**Calculated volume per atom and lattice parameter c of crystals of the WC type**

Using PET-OMat-S in UPET, we calculated the volume per atom and lattice parameter c of 17 crystals of the WC type, and the results are collected in the table below.

| crystal | volume per atom (Å³) | c (Å) |
|---|---|---|
| ZrHf | 22.90 | 5.12 |
| AgIr | 15.93 | 4.86 |
| LiCd | 20.10 | 4.80 |
| AgAu | 17.87 | 4.78 |
| HfGa | 19.47 | 4.67 |
| TaAl | 17.23 | 4.62 |
| CoAg | 14.55 | 4.58 |
| MnRu | 12.27 | 4.57 |
| PtMo | 15.48 | 4.50 |
| CuRh | 13.21 | 4.33 |
| InPd | 18.81 | 4.19 |
| TbTe | 29.75 | 4.05 |
| WGe | 15.93 | 3.78 |
| WN | 10.36 | 2.94 |
| MoN | 10.17 | 2.86 |
| GeC | 11.44 | 2.79 |
| SiC | 9.15 | 2.58 |

The volume per atom spans the range from 9.15 Å³ for SiC to 29.75 Å³ for TbTe. The volume per atom and the lattice parameter c move together for most of these crystals, a larger volume per atom generally coming with a larger lattice parameter c. One pair that breaks the pattern is TbTe and AgIr. Although TbTe has a larger volume per atom (29.75 Å³, compared with 15.93 Å³ for AgIr), its lattice parameter c is smaller (4.05 Å, compared with 4.86 Å). The same thing happens with WGe and MnRu, whose volumes per atom are 15.93 Å³ and 12.27 Å³ respectively. Despite the larger volume per atom, WGe ends up with a lattice parameter c of 3.78 Å, which is smaller than the 4.57 Å of MnRu.